**Results for crystals of space group P3m1 that contain nitrogen: lattice parameter a, minimum direct gap and density**

The table below lists the lattice parameter a, minimum direct gap and density of 11 crystals of space group P3m1 that contain nitrogen, all calculated with r2SCAN+rVV10 in VASP 6.6.1.

| crystal | a (Å) | minimum direct gap (eV) | density (g/cm³) |
|---|---|---|---|
| GaH2N | 3.19 | 3.9 | 3.50 |
| ScAl4GaN6 | 3.17 | 3.4 | 3.80 |
| GaAlN2 | 3.14 | 3.4 | 4.77 |
| ScAlInN3 | 3.12 | 2.7 | 5.89 |
| ScGaN2 | 3.37 | 2.6 | 4.60 |
| ScAlGaN3 | 3.02 | 2.4 | 5.26 |
| ScInN2 | 3.55 | 1.8 | 5.23 |
| AlIn3N4 | 3.42 | 0.6 | 6.25 |
| MgGeN2 | 3.21 | 0.6 | 4.35 |
| HgSiPN | 3.59 | 0.3 | 6.64 |
| Al2PN | 3.47 | 0.2 | 2.76 |

Looking at the minimum direct gap, the largest value belongs to GaH2N (3.9 eV) and the smallest to Al2PN (0.2 eV). On the whole, the minimum direct gap falls as the lattice parameter a rises. GaH2N and ScAlGaN3 run against this pattern. GaH2N has the larger lattice parameter a (3.19 Å vs. 3.02 Å), and still its minimum direct gap, 3.9 eV, is larger than the 2.4 eV found for ScAlGaN3.